We used the unnamed code with r2SCAN to calculate the maximum atomic spin moments of 9 crystals of space group Amm2, and the table summarizes what came out. All structures were relaxed with PBEsol before these calculations. The mean atomic mass is not a result of the calculations but follows directly from the formula.

```
crystal      mean atomic mass (u)  max. spin moment of an atom (μB)
Mg14VGa                        29                              2.85
KZr2FeO6                       37                              3.67
Li12Mn4SO11                    18                              3.06
Sr2VSbO6                       44                              0.53
Fe3Ni5Pt8                     126                              3.33
TiMnFeO5                       30                              3.74
Fe3NiPdPt                      88                              3.14
MnFe3Co4B4                     42                              2.37
TiFeCoO5                       30                              3.69
```

- Of all the crystals listed, TiMnFeO5 has the largest maximum atomic spin moment (3.74 μB) and Sr2VSbO6 the smallest (0.53 μB).
- No consistent trend links the maximum atomic spin moment to the mean atomic mass in these data.
- The mean maximum atomic spin moment is 3.32 μB among the 6 crystals that contain iron and 2.15 μB among those that do not.